### The elastic constant C11 and density of crystals of three elements

This table collects the elastic constant C11 and density of 6 crystals of three elements. Each value was calculated in VASP 6.6.1 with PBEsol.

| crystal | structure | C11 (GPa) | density (g/cm³) |
|---|---|---|---|
| Na3LiI4 | P-43m | 13.54 | 2.98 |
| GaAuTe2 | I-42d | 72.97 | 7.35 |
| BeSnS2 | P3m1 | 111.28 | 3.68 |
| InAgS2 | R-3m | 132.23 | 6.22 |
| Al3Ni4Pt | Im-3m | 195.45 | 8.79 |
| AlNi2Mo | Heusler | 233.86 | 8.01 |

With 233.86 GPa, the elastic constant C11 of AlNi2Mo is the highest in the table. That of Na3LiI4, 13.54 GPa, is the lowest. In general, a higher density goes with a higher elastic constant C11, although the trend is not strict. The trend does not hold for GaAuTe2 and BeSnS2. Although the density of GaAuTe2 is higher, at 7.35 g/cm³ compared with 3.68 g/cm³, its elastic constant C11 is lower: 72.97 GPa against 111.28 GPa.